### Comparison of copper vacancies by outward shift of the neighbours, maximum shift of a host atom and density of states near the Fermi level

The table below lists the outward shift of the neighbours, maximum shift of a host atom and density of states near the Fermi level of 10 copper vacancies. All values were calculated with PBEsol in VASP.

| crystal | crystal structure | defect | mean outward shift of neighbours (Å) | max. shift of a host atom (Å) | DOS within 0.4 eV of the Fermi level (states/eV per atom) |
|---|---|---|---|---|---|
| Mg6CuSb | Amm2 | Cu vacancy, cell of 31 atoms | 0.017 | 0.12 | 0.37 |
| LaCu5 | P6/mmm | Cu vacancy (6-fold site), cell of 35 atoms | 0.009 | 0.17 | 0.62 |
| AlCu | R-3m | Cu vacancy, cell of 31 atoms | 0.008 | 0.05 | 0.35 |
| AlCu6Ag7 | Pm | Cu vacancy (site 6 of 6), cell of 27 atoms | -0.012 | 0.12 | 0.29 |
| Al4NiCu3 | Pmmm | Cu vacancy (14-fold site), cell of 31 atoms | -0.036 | 0.13 | 0.22 |
| Al4CuRu | P4/mmm | Cu vacancy, cell of 23 atoms | -0.040 | 0.06 | 0.39 |
| Al4CoCu | P4/mmm | Cu vacancy, cell of 23 atoms | -0.052 | 0.09 | 0.46 |
| Al6Cu2Ru | P-3m1 | Cu vacancy, cell of 35 atoms | -0.063 | 0.68 | 0.36 |
| KCu4Se3 | P4/mmm | Cu vacancy, cell of 31 atoms | -0.064 | 0.21 | 0.52 |
| AlGaCu | half-Heusler | Cu vacancy, cell of 23 atoms | -0.077 | 0.11 | 0.31 |

At 0.017 Å, the Cu vacancy in Mg6CuSb tops the table in outward shift of the neighbours, while the Cu vacancy in AlGaCu sits at the bottom with -0.077 Å. Within this table, the outward shift of the neighbours and the maximum shift of a host atom look unrelated. Although the outward shift of the neighbours of the Cu vacancy in Al6Cu2Ru (-0.063 Å) nearly matches that of the Cu vacancy in KCu4Se3 (-0.064 Å), the maximum shift of a host atom of the Cu vacancy in Al6Cu2Ru is 0.68 Å, well away from the 0.21 Å of the Cu vacancy in KCu4Se3.